Calculated work function and mean nearest-neighbour distance of films with (001) faces

Values: work function and mean nearest-neighbour distance of 19 films with (001) faces, obtained from PBEsol calculations run in VASP 6.6.1.

| crystal | crystal structure | film | work function (eV) | mean nearest-neighbour distance (Å) |
|---|---|---|---|---|
| Zr2TaC2N(001) | I4/mmm | 13.7 Å | 3.1 | 2.189 |
| PtP2(001) | Pa-3 | 8.5 Å | 5.3 | 2.236 |
| HfC(001) | – | 12 Å, Hf at the surface | 4.3 | 2.258 |
| NiSi(001) | P2_13 | 8.9 Å | 4.8 | 2.310 |
| NiSbS(001) | P2_13 | 11.7 Å | 4.7 | 2.352 |
| Fe(001) | bcc | 12.5 Å | 4.0 | 2.403 |
| RuSi(001) | P2_13 | 7.0 Å | 4.8 | 2.412 |
| Ni2Pd(001) | C2/c | 10.5 Å | 5.2 | 2.495 |
| NiRuMo(001) | C2/m | 18.0 Å | 4.9 | 2.533 |
| ZrSi(001) | Pnma | 10.6 Å | 3.9 | 2.563 |
| Ir(001) | fcc | 11.5 Å | 5.7 | 2.662 |
| TaW6(001) | C2/m | 14.0 Å | 4.2 | 2.673 |
| PdPtTe4(001) | P2_1/c | 9.9 Å | 4.5 | 2.684 |
| InP(001) | rock salt | 13.7 Å | 4.6 | 2.698 |
| Li2AgSn2(001) | – | 10 Å, Li at the surface | 4.0 | 2.725 |
| Y2Al3As2(001) | – | 14 Å, As at the surface | 3.7 | 2.727 |
| Pd(001) | fcc | 15.5 Å | 5.2 | 2.728 |
| LuBi(001) | rock salt | 12.3 Å | 4.1 | 3.035 |
| CaBi2(001) | Cmcm | 4.5 Å | 3.7 | 3.064 |

The largest mean nearest-neighbour distance belongs to CaBi2(001) (3.064 Å), the smallest to Zr2TaC2N(001) (2.189 Å). Here work function and mean nearest-neighbour distance vary without a clear connection. With work function 5.3 eV for PtP2(001) and 5.2 eV for Pd(001), the two are close, yet their mean nearest-neighbour distances differ clearly: 2.236 Å against 2.728 Å.